**Calculated Young's modulus, bulk modulus and elastic constant C13 of crystals of space group P4/mmm**

Using Quantum ESPRESSO with PBEsol, we obtained the Young's modulus, bulk modulus and elastic constant C13 of 18 crystals of space group P4/mmm, listed below.

| crystal | Young's modulus (GPa) | bulk modulus (GPa) | C13 (GPa) |
|---|---|---|---|
| NbNi2Rh | 313 | 249.2 | 180.96 |
| AlCuRh2 | 235 | 218.5 | 181.52 |
| K2TaNbO6 | 308 | 196.4 | 76.16 |
| K2AlF5 | 40 | 29.0 | 15.19 |
| KLaTi2O6 | 269 | 189.9 | 124.29 |
| AgMo3 | 181 | 210.2 | 187.77 |
| Sr2ScTaO6 | 237 | 166.7 | 75.37 |
| WMo3 | 348 | 293.2 | 184.27 |
| Rb2TaNbO6 | 315 | 194.5 | 84.45 |
| CsN3 | 14 | 18.1 | 11.09 |
| NiPd | 220 | 211.9 | 184.65 |
| TiAl2Pt | 167 | 151.1 | 135.44 |
| Mg2ZrTiO6 | 206 | 179.0 | 90.95 |
| Rb4HCl3 | 22 | 15.9 | 5.08 |
| FeNiPt2 | 288 | 245.0 | 189.75 |
| YInN2 | 266 | 166.8 | 99.54 |
| AgAu | 98 | 148.3 | 131.92 |
| TaRh2Ir | 471 | 315.7 | 216.68 |

- As a general tendency, the elastic constant C13 is higher in crystals whose bulk modulus is higher.
- K2TaNbO6 and TiAl2Pt go against this trend: K2TaNbO6 has the higher bulk modulus of the two (196.4 GPa against 151.1 GPa), yet its elastic constant C13 is lower (76.16 GPa against 135.44 GPa).
- The 3 crystals that contain rhodium have a mean elastic constant C13 of 193.05 GPa, compared with 106.39 GPa for the rest.
- The elastic constant C13 ranges from 5.08 GPa for Rb4HCl3 to 216.68 GPa for TaRh2Ir.